The table below lists the formation energy, band gap, density and lattice parameter a of 6 crystals of space group I4mm that contain germanium, all calculated with r2SCAN+rVV10 in the unnamed plane-wave code.

| crystal | formation energy (eV/atom) | band gap (eV) | density (g/cm³) | a (Å) |
|---|---|---|---|---|
| SrPdGe3 | −0.5824 | 0.0 | 6.703 | 4.48 |
| CdGePb2O4 | −1.0836 | 0.7 | 7.893 | 5.57 |
| SrNiGe3 | −0.4912 | 0.0 | 6.449 | 4.35 |
| SrIrGe3 | −0.5870 | 0.0 | 8.256 | 4.46 |
| SrRhGe3 | −0.6216 | 0.0 | 6.818 | 4.44 |
| ZrTiGe2O6 | −2.3922 | 1.8 | 4.792 | 5.41 |

As a rule, though not a strict one, the crystals with a larger lattice parameter a are also those with a larger band gap. CdGePb2O4 does not fit this tendency: its lattice parameter a is larger than that of ZrTiGe2O6 (5.57 Å against 5.41 Å), yet its band gap is smaller (0.7 eV against 1.8 eV). The largest lattice parameter a in the table belongs to CdGePb2O4, at 5.57 Å, and the smallest to SrNiGe3, at 4.35 Å.